Films with (110) faces: electron affinity and minimum direct gap

We calculate the electron affinity and minimum direct gap of 10 films with (110) faces. We use PBE and run the calculations in VASP. The table below shows the results.

| crystal | crystal structure | film | electron affinity (eV) | minimum direct gap (eV) |
|---|---|---|---|---|
| Sr3Ca6BiAs2P3(110) | – | 9 Å, As at the surface | 3.2 | 0.38 |
| HgCdSe2(110) | Pmn2_1 | 11.4 Å | 4.8 | 0.67 |
| BP(110) | zinc blende | 20.9 Å | 5.1 | 1.43 |
| AlP(110) | zinc blende | 17.4 Å | 4.5 | 1.57 |
| NbNO(110) | I4_1md | 9.7 Å | 4.6 | 1.68 |
| MgCdO2(110) | P4/mmm | 11.5 Å | 3.9 | 1.80 |
| AlAs(110) | zinc blende | 4.0 Å | 3.7 | 2.12 |
| SiGe(110) | zinc blende | 3.9 Å, H-capped | 2.9 | 2.15 |
| GeSiC2(110) | I-42d | 9.5 Å, H-capped | 2.6 | 2.18 |
| Mg3Zn2O5(110) | I4/mmm | 6.4 Å | 3.0 | 2.49 |

Sr3Ca6BiAs2P3(110) shows the smallest minimum direct gap, 0.38 eV. Mg3Zn2O5(110) shows the largest, 2.49 eV. As a rule, a larger electron affinity comes with a smaller minimum direct gap. The rule is a tendency, not a law.

Sr3Ca6BiAs2P3(110) has an electron affinity of 3.2 eV and a minimum direct gap of 0.38 eV. NbNO(110) has a larger electron affinity, 4.6 eV. Its minimum direct gap, 1.68 eV, is nonetheless larger. This pair goes against the trend. The mean minimum direct gap is 1.13 eV for the 3 crystals that contain phosphorus and 1.87 eV for all others.